Zinc-doped crystals and their change in volume per atom, distance to the site's neighbours and maximum gap near the Fermi level

Here are 7 zinc-doped crystals. The columns show change in volume per atom, distance to the site's neighbours and maximum gap near the Fermi level. These are calculated values. The method is PBEsol, and the program is VASP 6.6.1.

| crystal | crystal structure | defect | change in volume (%) | mean distance to neighbours (Å) | max. gap near the Fermi level (eV) |
|---|---|---|---|---|---|
| AgBr | rock salt | Zn-doped, cell of 32 atoms | -0.10 | 2.739 | 0.31 |
| GaAlP2 | P-4m2 | Zn-doped, cell of 32 atoms | -0.23 | 2.347 | 1.43 |
| LiH | R-3m | Zn-doped, −2.4% biaxial strain in the (111) plane, cell of 54 atoms | -0.09 | 1.854 | 2.56 |
| AlInO3 | R32 | Zn-doped, cell of 40 atoms | -1.17 | 2.165 | 2.56 |
| BN | wurtzite | Zn-doped, cell of 36 atoms | 4.40 | 1.835 | 4.70 |
| ScAlInN3 | P3m1 | Zn-doped, cell of 36 atoms | -1.57 | 1.998 | 1.05 |
| Ag2S | Cmcm | Zn-doped, cell of 24 atoms | -2.96 | 2.347 | 0.28 |

Among these crystals, Zn-doped BN has the largest maximum gap near the Fermi level. Zn-doped Ag2S has the smallest one. There is an inverse trend here. Where the distance to the site's neighbours is larger, the maximum gap near the Fermi level is mostly smaller. Not every pair fits. Zn-doped AgBr has the larger distance to the site's neighbours, 2.739 Å compared with 2.347 Å for Zn-doped Ag2S. Its maximum gap near the Fermi level, 0.31 eV, is larger than the 0.28 eV of Zn-doped Ag2S. Zn-doped LiH and Zn-doped BN are close in distance to the site's neighbours, with 1.854 Å and 1.835 Å. They differ clearly in maximum gap near the Fermi level. The values are 2.56 eV and 4.70 eV.